Worked example: ionisation energy, surface energy, mean nearest-neighbour distance and electron affinity for films that contain tin

We consider 8 films that contain tin. For each of them, ionisation energy, surface energy, mean nearest-neighbour distance and electron affinity were calculated with LDA, using GPAW 26.7.0.

| crystal | crystal structure | film | ionisation energy (eV) | surface energy (J/m²) | mean nearest-neighbour distance (Å) | electron affinity (eV) |
|---|---|---|---|---|---|---|
| BaSnS2(010) | P2_1/c | 11.9 Å | 3.9 | 0.29 | 2.66 | 2.2 |
| Ba2SnO4(001) | I4/mmm | 6.6 Å | 4.0 | 0.64 | 2.26 | 1.5 |
| SnSe(001) | rock salt | 8.9 Å | 4.2 | 0.37 | 2.85 | 4.1 |
| GeSn2C(11-20) | R3m | 7.7 Å | 4.4 | 0.73 | 2.25 | 4.3 |
| Ge2SnTe2Se(11-20) | P3m1 | 4.1 Å | 4.8 | 0.37 | 2.66 | 4.2 |
| BeSnAs2(11-20) | R3m | 7.9 Å | 5.1 | 0.80 | 2.31 | 4.8 |
| MgSnSeS(11-20) | R3m | 5.9 Å | 5.1 | 0.53 | 2.54 | 3.5 |
| SnS2(110) | I-42d | 5.7 Å | 6.0 | 0.31 | 2.37 | 4.3 |

Compare any two crystals in the table. In most cases, the one with the larger mean nearest-neighbour distance has the lower surface energy. An example against the trend is SnSe(001) compared with BaSnS2(010). With 2.85 Å against 2.66 Å, SnSe(001) has the larger mean nearest-neighbour distance. Its surface energy, however, is higher: 0.37 J/m² against 0.29 J/m². Look at the column for the mean nearest-neighbour distance. Its largest entry, 2.85 Å, is that of SnSe(001). Its smallest entry, 2.25 Å, is that of GeSn2C(11-20).